I calculated the maximum shift of a host atom and outward shift of the neighbours of 12 point defects in crystals that contain tellurium with PBEsol, running VASP 6.6.1, and set out the values in the table below.

\begin{tabular}{lrrrr}
\hline
crystal & crystal structure & defect & max. shift of a host atom (Å) & mean outward shift of neighbours (Å) \\
\hline
Li3NbTe2S2 & Cmm2 & S-on-Te antisite, cell of 32 atoms & 0.4 & -0.297 \\
Cd3HgTe3S & P3m1 & S-on-Hg antisite, cell of 32 atoms & 0.3 & -0.018 \\
PtTe2 & Pa-3 & Pt vacancy, cell of 23 atoms & 0.1 & -0.046 \\
GeTe & R3m & Ge-on-Te antisite, −1.5\% biaxial strain in the (0001) plane, cell of 32 atoms & 0.3 & -0.213 \\
Hg3TeS2 & P3m1 & S-on-Te antisite, cell of 24 atoms & 0.3 & -0.192 \\
AgAuTe4 & P2/c & Ag vacancy, cell of 23 atoms & 0.2 & -0.062 \\
ZrTiPTe2 & – & Ti vacancy, sheet, cell of 34 atoms & 0.1 & -0.057 \\
LaTeCl & Pnma & Cl vacancy, cell of 23 atoms & 0.2 & -0.027 \\
BiSbTe2Se & Cm & Te vacancy (site 3 of 4), cell of 29 atoms & 0.3 & -0.083 \\
Zn2TeS & R3m & Zn-on-Te antisite, cell of 28 atoms & 0.5 & -0.213 \\
HfTe3 & – & Hf vacancy, sheet, cell of 31 atoms & 0.6 & -0.088 \\
Zn5Te3Se2 & R3m & Te-on-Se antisite (site 1 of 2), cell of 30 atoms & 0.1 & 0.127 \\
\hline
\end{tabular}

Looking down the table, I see that the crystals with a larger outward shift of the neighbours mostly show a smaller maximum shift of a host atom. I note an exception in the S-on-Hg antisite in Cd3HgTe3S and the Ag vacancy in AgAuTe4. Although the S-on-Hg antisite in Cd3HgTe3S has a larger outward shift of the neighbours (-0.018 Å) than the Ag vacancy in AgAuTe4 (-0.062 Å), its maximum shift of a host atom of 0.3 Å is larger than the 0.2 Å found for the Ag vacancy in AgAuTe4.